Substitution energy, change in volume per atom and distance to the site's neighbours of silicon-doped crystals that contain nitrogen

Below you'll find the substitution energy, change in volume per atom and distance to the site's neighbours of 10 silicon-doped crystals that contain nitrogen. Everything was calculated in UPET 0.3.1 at the PET-OMat-S level.

| crystal | crystal structure | defect | substitution energy (eV) | change in volume (%) | mean distance to neighbours (Å) |
|---|---|---|---|---|---|
| Sc3Te3N | P-62m | Si-doped, cell of 28 atoms | 3.5 | 2.3 | 2.69 |
| In4PN3 | P-43m | Si-doped, cell of 32 atoms | 2.2 | 0.8 | 2.48 |
| GaAlN2 | P-4m2 | Si-doped, cell of 32 atoms | 6.4 | 5.3 | 2.26 |
| ScInN2 | P4/mmm | Si-doped, cell of 32 atoms | -1.1 | -2.0 | 2.08 |
| Ga3InN4 | P3m1 | Si-doped, cell of 32 atoms | -1.0 | -1.5 | 1.82 |
| AlGaInN3 | Cm | Si-doped, cell of 36 atoms | -2.4 | -3.0 | 1.81 |
| Al2Ga3N5 | Cm | Si-doped, cell of 30 atoms | 0.9 | -1.1 | 1.80 |
| Al5BN6 | R3 | Si-doped, cell of 48 atoms | -1.1 | 1.4 | 1.78 |
| HfPN3 | Amm2 | Si-doped, cell of 30 atoms | -0.4 | 0.7 | 1.77 |
| P3N5 | Imm2 | Si-doped, cell of 32 atoms | -0.2 | 0.9 | 1.71 |

Si-doped GaAlN2 has the highest substitution energy here, 6.4 eV. At the other end is Si-doped AlGaInN3, with -2.4 eV. In most cases, a crystal with a higher substitution energy also has a larger change in volume per atom. It doesn't hold for Si-doped Al2Ga3N5 compared with Si-doped Al5BN6. Its substitution energy is higher (0.9 eV against -1.1 eV), yet its change in volume per atom, at -1.1 %, is smaller than that of Si-doped Al5BN6, at 1.4 %.